The following values of change in volume per atom and gap between filled and empty levels for 7 point defects in crystals that contain hafnium are calculated, not measured. The calculations used r2SCAN as implemented in the unnamed code.

| crystal | crystal structure | defect | change in volume (%) | gap between filled and empty levels (eV) |
|---|---|---|---|---|
| Hf3Ti3N4O6 | Amm2 | 8.33% Cl | 3.335 | 0.329 |
| Hf3TiO8 | P-43m | Sb-doped, cell of 48 atoms | 1.282 | 0.627 |
| HfSiO4 | I4_1/amd | Ba-doped, cell of 48 atoms | 4.322 | 0.153 |
| HfSiC2 | P3m1 | Ga-doped, cell of 32 atoms | 1.102 | 0.000 |
| HfMoAs4 | Cm | Sb-doped, cell of 36 atoms | 0.944 | 0.157 |
| HfNb3O6 | R-3 | Ta-doped, cell of 40 atoms | −0.519 | 0.080 |
| ThHf2O6 | P-31m | 5.56% N | 0.706 | 1.601 |

The gap between filled and empty levels is largest for ThHf2O6 with 5.56% N, at 1.601 eV, and smallest for Ga-doped HfSiC2, at 0.000 eV. The change in volume per atom shows no obvious dependence on the gap between filled and empty levels across the table.